The effective electron mass and effective hole mass shown here were obtained from LDA calculations in GPAW for 20 crystals of three elements. Before these calculations, all structures had been relaxed with PBEsol. The mean atomic mass was not calculated in the runs. It was worked out from the chemical formula.

```
crystal           mean atomic mass (u)  electron mass (mₑ)  hole mass (mₑ)
InAlSb2 (P-4m2)                  96.33               0.028             0.1
ZnHgS2 (P3m1)                    82.52               0.055             0.1
ZnCdSe2 (P3m1)                   83.93               0.061             0.2
AlIn2P3 (I-4m2)                  58.26               0.101             0.2
B2PN (P-4m2)                     16.65               0.251             0.3
Tl3AsS3 (R3m)                   112.03               0.303             0.4
Bi4Te3S3 (Cm)                   131.49               0.397             0.4
Ga3AlN4 (P3m1)                   36.52               0.229             0.6
Mg2GeO4 (spinel)                 26.46               0.327             0.9
PbPS3 (P2_1/c)                   66.87               0.546             0.9
Rb2Pt3S4 (Fmmm)                  98.27               0.810             1.0
WMoS6 (P2_1)                     59.02               0.741             1.0
SrGa2O4 (Cc)                     41.58               0.350             1.4
RbK5Cl6 (C2/m)                   41.14               0.423             1.5
Li2PbO3 (Cmc2_1)                 44.85               0.439             1.6
BaGeO3 (R-3m)                    51.59               0.323             1.6
ZnSiO3 (R-3c)                    28.29               0.312             1.6
Si3GeO8 (P3)                     23.74               1.339             1.8
GeC3O8 (C2)                      19.72               0.896             2.0
MgV2O6 (C2/m)                    24.69               2.604             3.3
```

Crystals with a larger effective electron mass tended to have a larger effective hole mass as well. PbPS3 and ZnSiO3 went against this. With 0.546 mₑ, PbPS3 had a larger effective electron mass than ZnSiO3, which had 0.312 mₑ. Even so, the effective hole mass of PbPS3, 0.9 mₑ, was smaller than that of ZnSiO3, 1.6 mₑ. Another exception was Rb2Pt3S4 compared with BaGeO3. With 0.810 mₑ, Rb2Pt3S4 had the larger effective electron mass (against 0.323 mₑ for BaGeO3), yet we obtained a smaller effective hole mass for Rb2Pt3S4, 1.0 mₑ against 1.6 mₑ. MgV2O6 had the largest effective electron mass of all the crystals, 2.604 mₑ, whereas the effective electron mass of InAlSb2 was the smallest, 0.028 mₑ.